For 10 crystals that contain nitrogen, the following table gives the Fermi velocity and density of states near the Fermi level. These values come from calculations with revPBE, carried out in ABINIT 10.8.3. It should be kept in mind that the geometries come from a prior relaxation with PBEsol. The mean atomic mass requires no calculation of the crystal at all, since it follows from the formula.

| crystal | structure | mean Fermi velocity (×10⁵ m/s) | DOS within 0.2 eV of the Fermi level (states/eV per atom) | mean atomic mass (u) |
|---|---|---|---|---|
| NbN | NiAs type | 4.759 | 0.20 | 53 |
| HfN | rock salt | 10.968 | 0.30 | 96 |
| ZrN | rock salt | 10.284 | 0.33 | 53 |
| TiMoN2 | P-6m2 | 2.083 | 0.34 | 43 |
| TiNbCN | R3m | 6.355 | 0.34 | 42 |
| TiN | rock salt | 7.241 | 0.41 | 31 |
| WN | wurtzite | 3.980 | 0.68 | 99 |
| MoN | wurtzite | 3.699 | 0.72 | 55 |
| VN | rock salt | 4.445 | 0.83 | 32 |
| Co2IN | P-4m2 | 1.983 | 1.07 | 65 |

The two ends of the table in Fermi velocity are HfN, with 10.968 ×10⁵ m/s, and Co2IN, with 1.983 ×10⁵ m/s, the former having the highest Fermi velocity and the latter the lowest Fermi velocity. On the whole, the Fermi velocity and the density of states near the Fermi level move in opposite directions: where the Fermi velocity is higher, the density of states near the Fermi level is mostly lower, with some exceptions. A counterexample is provided by VN, whose Fermi velocity of 4.445 ×10⁵ m/s is higher than the 2.083 ×10⁵ m/s of TiMoN2, while its density of states near the Fermi level (0.83 states/eV per atom) is nevertheless higher than the 0.34 states/eV per atom of TiMoN2. A clear group trend appears in TiN 7.241 ×10⁵ m/s, ZrN 10.284 ×10⁵ m/s, HfN 10.968 ×10⁵ m/s: as one element is exchanged for its heavier neighbour in the same group, the Fermi velocity grows at every step.